Here we compare 8 crystals of space group P4mm that contain oxygen by their band gaps. The values are not measured but calculated, with vdW-DF-cx in SIESTA 5.4.2. The crystal structures had been relaxed beforehand with another method, PBE+D3(BJ). Note the difference in kind: the mean atomic mass comes from the formula, not from the calculations.

| crystal | mean atomic mass (u) | band gap (eV) |
|---|---|---|
| ZrPbBr2O2 | 82 | 1.8 |
| ZrCdBr2O2 | 66 | 1.2 |
| CdSnO2 | 66 | 0.5 |
| SrZrBr2O2 | 62 | 2.0 |
| ZrZnBr2O2 | 58 | 1.5 |
| ZnSnO2 | 54 | 1.4 |
| CuSnO2 | 54 | 0.0 |
| MgSnO2 | 44 | 1.5 |

- There is no obvious connection here between mean atomic mass and band gap.
- Averaged over the 4 crystals that contain zirconium, the band gap is 1.6 eV. Over the remaining crystals it is 0.8 eV.
- No crystal in the table exceeds SrZrBr2O2 in band gap, which reaches 2.0 eV there, and none falls below CuSnO2, at 0.0 eV.

Whether all of these crystals can be made is not something calculations of this sort can settle. Some of them exist only on paper.